# Results for films that contain fluorine: surface energy and maximum atomic spin moment

For 7 films that contain fluorine, the surface energy and maximum atomic spin moment were calculated with PBEsol, using Quantum ESPRESSO 7.5. The results are collected in the following table.

| crystal | crystal structure | film | surface energy (J/m²) | max. spin moment of an atom (μB) |
|---|---|---|---|---|
| NaCoF4(010) | Cmmm | 14.2 Å | 0.16 | 2.940 |
| K2MnF4(001) | I4/mmm | 13.1 Å | 0.23 | 4.107 |
| FeF2(001) | rutile | 4.2 Å | 0.58 | 3.434 |
| MgFeF4(010) | Cmmm | 6.8 Å | 0.58 | 3.358 |
| AlFeF5(100) | Immm | 9.0 Å | 0.71 | 3.334 |
| CrF2(010) | P2_1/c | 4.6 Å | 0.85 | 3.010 |
| Li2MnO2F(010) | Cc | 13.1 Å | 1.19 | 2.985 |

- The values of the surface energy spanned the range between NaCoF4(010), with 0.16 J/m², and Li2MnO2F(010), with 1.19 J/m².
- The values of the surface energy were scattered without a clear pattern when set against the maximum atomic spin moment.
- With a maximum atomic spin moment of 2.940 μB for NaCoF4(010) and 2.985 μB for Li2MnO2F(010), the two were almost equal in this respect, yet their surface energy differed clearly, at 0.16 J/m² against 1.19 J/m².